This table gives the density of states near the Fermi level and Fermi velocity of 12 crystals that contain silicon. The values are results of calculations with optB86b-vdW in VASP 6.6.1. The structures used here come from an earlier relaxation with PBE. Unlike the other columns, the mean atomic mass requires no calculation. The formula determines it.

```
crystal  structure  mean atomic mass (u)  DOS within 0.2 eV of the Fermi level (states/eV per atom)  mean Fermi velocity (×10⁵ m/s)
WSiGe         I4mm                 94.85                                                      0.168                            4.79
TaCoSi2       Pmmm                 74.01                                                      0.730                            3.43
SiSn         I-4m2                 73.40                                                      0.418                           12.03
InSi         I-4m2                 71.45                                                      0.488                           10.23
TiTaSi2       R-3m                 71.25                                                      0.622                            3.97
SnGeSiC       Pmm2                 57.86                                                      0.370                            7.17
Nb2SiC        R-3m                 56.48                                                      0.682                            4.66
CoMoSi2     P4/mmm                 52.76                                                      0.729                            3.87
NbCoSi2       Pmmm                 52.00                                                      0.760                            3.04
SiGe         I-4m2                 50.36                                                      0.372                           12.89
Si2SnC        Pmm2                 46.72                                                      0.260                            8.28
CoSi2     fluorite                 38.37                                                      0.353                            7.34
```

The Fermi velocity spans a range from 3.04 ×10⁵ m/s for NbCoSi2 to 12.89 ×10⁵ m/s for SiGe. An inverse trend is visible. Crystals with a higher density of states near the Fermi level mostly show a lower Fermi velocity.

Compare SiSn and WSiGe. The density of states near the Fermi level of SiSn is higher, at 0.418 states/eV per atom against 0.168 states/eV per atom. Yet its Fermi velocity is higher: 12.03 ×10⁵ m/s against 4.79 ×10⁵ m/s. The 4 crystals that contain cobalt have a mean Fermi velocity of 4.42 ×10⁵ m/s. For the others, the mean is 8.00 ×10⁵ m/s.